The Poisson's ratio and formation energy in this table came from PET-OMAD-S calculations run in UPET, one for each of the 9 crystals of space group P-3m1.

| crystal | Poisson's ratio | formation energy (eV/atom) |
|---|---|---|
| Zr2RuN3 | 0.254 | -1.227 |
| Ca2MgS3 | 0.237 | -1.963 |
| Al3RhRu2 | 0.270 | -0.815 |
| Lu2Mg3Sc | 0.287 | -0.009 |
| NbGaC2 | 0.338 | 0.314 |
| TaNb2P3 | 0.373 | -0.625 |
| Hf4Ta2CN5 | 0.263 | -1.536 |
| HfMo3N4 | 0.261 | -0.806 |
| Sc5InN6 | 0.222 | -1.710 |

The highest formation energy in the table belonged to NbGaC2 (0.314 eV/atom), and the lowest formation energy belonged to Ca2MgS3 (-1.963 eV/atom). Crystals whose formation energy was higher usually had a Poisson's ratio that was higher as well, with some exceptions. An exception we marked was Zr2RuN3. Its formation energy of -1.227 eV/atom was higher than the -1.536 eV/atom of Hf4Ta2CN5, but its Poisson's ratio of 0.254 came out lower than the 0.263 of Hf4Ta2CN5.